## Table of maximum zone-centre phonon frequency without LO shift and Debye temperature for crystals of space group Cmmm that contain nitrogen

For 11 crystals of space group Cmmm that contain nitrogen I give here the maximum zone-centre phonon frequency without LO shift and Debye temperature. The values come from my own calculations with PET-OMat-S, run in UPET. Unlike the other columns, the mean atomic mass comes from the formula and not from any calculation.

```json
[
  {"crystal": "Ti3MoN4", "max. phonon at Γ, no LO shift (cm⁻¹)": 576.7, "elastic Debye temperature (K)": 703.38, "mean atomic mass (u)": 37},
  {"crystal": "YInN2", "max. phonon at Γ, no LO shift (cm⁻¹)": 527.4, "elastic Debye temperature (K)": 479.46, "mean atomic mass (u)": 58},
  {"crystal": "HfTi2CrN4", "max. phonon at Γ, no LO shift (cm⁻¹)": 615.0, "elastic Debye temperature (K)": 648.51, "mean atomic mass (u)": 48},
  {"crystal": "ZrHf2TaN4", "max. phonon at Γ, no LO shift (cm⁻¹)": 520.0, "elastic Debye temperature (K)": 454.98, "mean atomic mass (u)": 86},
  {"crystal": "Y3TiN4", "max. phonon at Γ, no LO shift (cm⁻¹)": 605.8, "elastic Debye temperature (K)": 648.17, "mean atomic mass (u)": 46},
  {"crystal": "Hf3MoN4", "max. phonon at Γ, no LO shift (cm⁻¹)": 543.9, "elastic Debye temperature (K)": 451.61, "mean atomic mass (u)": 86},
  {"crystal": "Zr3MoN4", "max. phonon at Γ, no LO shift (cm⁻¹)": 529.8, "elastic Debye temperature (K)": 565.95, "mean atomic mass (u)": 53},
  {"crystal": "Ti8CN7", "max. phonon at Γ, no LO shift (cm⁻¹)": 639.5, "elastic Debye temperature (K)": 863.90, "mean atomic mass (u)": 31},
  {"crystal": "ZrV3N4", "max. phonon at Γ, no LO shift (cm⁻¹)": 631.9, "elastic Debye temperature (K)": 722.45, "mean atomic mass (u)": 38},
  {"crystal": "ZrCr3N4", "max. phonon at Γ, no LO shift (cm⁻¹)": 604.2, "elastic Debye temperature (K)": 702.70, "mean atomic mass (u)": 38},
  {"crystal": "Hf4CN", "max. phonon at Γ, no LO shift (cm⁻¹)": 577.1, "elastic Debye temperature (K)": 360.44, "mean atomic mass (u)": 123}
]
```

Where one crystal has a higher mean atomic mass than another, its Debye temperature is usually lower. HfTi2CrN4 has a higher mean atomic mass than Y3TiN4 (48 u against 46 u), yet its Debye temperature is higher: 648.51 K against 648.17 K. No crystal here exceeds the Debye temperature of Ti8CN7, which is 863.90 K, and none falls below that of Hf4CN, which is 360.44 K.